## Debye temperature and volume per atom computed for crystals that contain carbon

We calculated the Debye temperature and volume per atom of 11 crystals that contain carbon with r2SCAN, using the unnamed plane-wave code. The results are listed below.

| crystal | elastic Debye temperature (K) | volume per atom (Å³) |
|---|---|---|
| TiC (rock salt) | 954.33 | 10.131 |
| W2MoC3 (P-6m2) | 688.65 | 10.390 |
| NbAlC2 (P-6m2) | 733.52 | 10.740 |
| Hf2TiCN2 (P-3m1) | 609.94 | 11.224 |
| ZrTaC2 (P-3m1) | 644.74 | 12.020 |
| Ta2NbSiC4 (P3m1) | 457.39 | 13.134 |
| Ta3MoC2 (P3m1) | 455.43 | 13.462 |
| ZrTa2SiC4 (P3m1) | 397.10 | 13.641 |
| ThIn4C4 (I4/m) | 323.73 | 16.370 |
| Hf6Ta2Si2GeC (C2) | 389.91 | 17.050 |
| Ge7C (Pmn2_1) | 398.21 | 19.861 |

There is a tendency for the volume per atom to be smaller when the Debye temperature is higher. Ge7C and ThIn4C4 run counter to this tendency. The Debye temperature of Ge7C (398.21 K) exceeds that of ThIn4C4 (323.73 K), whereas the volume per atom of Ge7C (19.861 Å³) is larger than that of ThIn4C4 (16.370 Å³). Ge7C has the largest volume per atom in the table, 19.861 Å³, and TiC has the smallest volume per atom, 10.131 Å³.